### Computed density, band gap and lattice parameter a across crystals of space group Fm-3m that contain oxygen

Calculations with PBEsol in Quantum ESPRESSO give the density, band gap and lattice parameter a of 15 crystals of space group Fm-3m that contain oxygen, collected in the table below.

```
crystal    density (g/cm³)  band gap (eV)  a (Å)
TiMnPb2O6            8.844           0.65  7.723
CaRu2GeO6            5.921           0.00  7.725
Ca2NiWO6             6.018           0.74  7.731
LaYTi2O6             5.988           0.00  7.749
Sr2TiReO6            7.032           0.00  7.815
TiTaGe2O6            6.511           0.00  7.827
BaSrRu2O6            7.051           0.00  7.899
Sr2TiSnO6            5.780           3.23  7.953
Ba2TiReO6            7.954           0.00  7.963
Ba2LiRuO6            6.197           0.00  8.006
Ba2MgWO6             7.308           2.94  8.073
Ba2ScTiO6            5.756           0.00  8.117
CsRbSb2O6            6.751           0.00  8.188
YTaGe2O6             6.087           1.31  8.231
Ca6GeO8              3.569           2.76  9.363
```

Looking at lattice parameter a alone, Ca6GeO8 leads with 9.363 Å, and TiMnPb2O6 trails with 7.723 Å. In this table, lattice parameter a and band gap show no clear relation to each other.